**Data set: volume per atom and band gap of crystals of space group P6_3mc**

What follows is a table of volume per atom and band gap for 8 crystals of space group P6_3mc, computed with SIESTA 5.4.2 at the RPBE level. The column with the mean atomic mass is taken from the formula of each crystal rather than from the calculations.

```
crystal  volume per atom (Å³)  band gap (eV)  mean atomic mass (u)
Cd2HgS3                26.816           0.70                  86.9
SnC                    17.101           0.71                  65.4
Mg2HgS3                25.263           1.39                  57.6
NaSnP                  27.573           0.61                  57.6
Be2HgS3                18.270           1.07                  52.5
NbGaC2                 13.965           0.32                  46.7
TiC                    12.217           0.00                  29.9
SiC                    10.689           2.27                  20.0
```

Of all entries, NaSnP has the largest volume per atom, at 27.573 Å³, while SiC has the smallest volume per atom, at 10.689 Å³. The volumes per atom and mean atomic masses in the table broadly rise together, so that a crystal with a larger volume per atom usually also has a higher mean atomic mass. An example that runs the other way is Mg2HgS3, whose volume per atom of 25.263 Å³ is larger than the 17.101 Å³ of SnC, while its mean atomic mass, 57.6 u, is lower than the 65.4 u found for SnC. For the 4 crystals that contain carbon, the mean volume per atom comes to 13.493 Å³, against 24.480 Å³ for the other entries.